Computed values of density of states near the Fermi level and formation energy for crystals that contain carbon

Listed below are the density of states near the Fermi level and formation energy of 13 crystals that contain carbon. None of the values is taken from experiment: each was calculated with r2SCAN, with VASP 6.6.1 used for the runs.

```
crystal,structure,DOS within 0.2 eV of the Fermi level (states/eV per atom),formation energy (eV/atom)
Al2TeC,P-4m2,0.16,-0.15
TaNb3C2N2,I4/mmm,0.40,-0.92
NbSi3C4,Cmmm,0.19,0.40
GeSnC,Imm2,0.30,0.60
ZrNb3Mo2C3,P3m1,0.48,-0.48
ZrMoCN,R3m,0.37,-0.87
Ti4CN3,R-3m,0.37,-1.76
Ta4CN3,Pm-3m,0.41,-0.92
TaNbSiC,R3m,0.63,-0.42
Ni3C,R-3c,0.62,0.04
V3GeSnC3,Pmm2,0.50,0.38
Cr2Mo2C3,C2/m,0.65,0.01
Mg2Fe3Co3C2,P-4m2,0.61,0.08
```

The highest density of states near the Fermi level in the table is found for Cr2Mo2C3, at 0.65 states/eV per atom, and the lowest density of states near the Fermi level for Al2TeC, at 0.16 states/eV per atom. The formation energy and the density of states near the Fermi level appear to vary independently of each other in this set.